Calculated formation energies for crystals that contain erbium

This table collects calculated formation energies for 7 crystals that contain erbium, obtained with PBE in VASP. The mean atomic mass was not calculated with the method above. It follows from the chemical formula.

```
crystal      structure  mean atomic mass (u)  formation energy (eV/atom)
ErMn12C6          R-3m                 47.29                      -0.067
ErMnBC            P4_1                 61.25                      -0.219
Er6Fe16Si7       Fm-3m                 72.20                      -0.420
ErNi4Ge12         Im-3                 74.92                      -0.177
Er2Ta3Mn5B5       Pmmn                 80.41                      -0.388
ErFe5Sn           Pnma                 80.74                      -0.107
La15ErNi13        Amm2                103.93                      -0.190
```

Comparing the mean atomic mass with the formation energy across the table reveals no clear pattern.